## Crystals of space group Fdd2: band gap on the k-point mesh and maximum atomic spin moment

For 9 crystals of space group Fdd2, the band gap on the k-point mesh and maximum atomic spin moment were calculated with r2SCAN, using VASP. The results are collected in the table that follows. Relaxation of the crystal structures preceded these calculations and was carried out with PBE+U. Gaps under 0.1 eV are given as zero. Mean atomic masses follow from the chemical formulas and are therefore not computed quantities.

| crystal | gap on the k-point mesh (eV) | mean atomic mass (u) | max. spin moment of an atom (μB) |
|---|---|---|---|
| Ni3PbTeO8 | 0.21 | 49.14 | 0.9 |
| SrV2P2O10 | 0.83 | 27.43 | 1.1 |
| Rb2NiC2O6 | 1.59 | 31.79 | 1.6 |
| Ni3SnTeO8 | 0.38 | 42.34 | 1.7 |
| Li2CoC2O6 | 2.26 | 17.53 | 2.7 |
| NaLiMnO3 | 1.81 | 22.14 | 3.0 |
| K2FeC2O6 | 1.01 | 23.10 | 3.6 |
| K3Fe2O4 | 0.46 | 32.55 | 3.9 |
| Mn3CdTeO8 | 0.00 | 40.99 | 4.5 |

Among these crystals, Li2CoC2O6 has the largest band gap on the k-point mesh, at 2.26 eV, and Mn3CdTeO8 the smallest, at 0.00 eV. Broadly speaking, band gap on the k-point mesh and mean atomic mass move in opposite directions in this table. The tendency does not hold everywhere. For Ni3PbTeO8, the band gap on the k-point mesh is 0.21 eV, above the 0.00 eV of Mn3CdTeO8, but the mean atomic mass of Ni3PbTeO8, 49.14 u, is higher than that of Mn3CdTeO8, 40.99 u. The 3 crystals that contain tellurium have a mean band gap on the k-point mesh of 0.20 eV, the others one of 1.33 eV.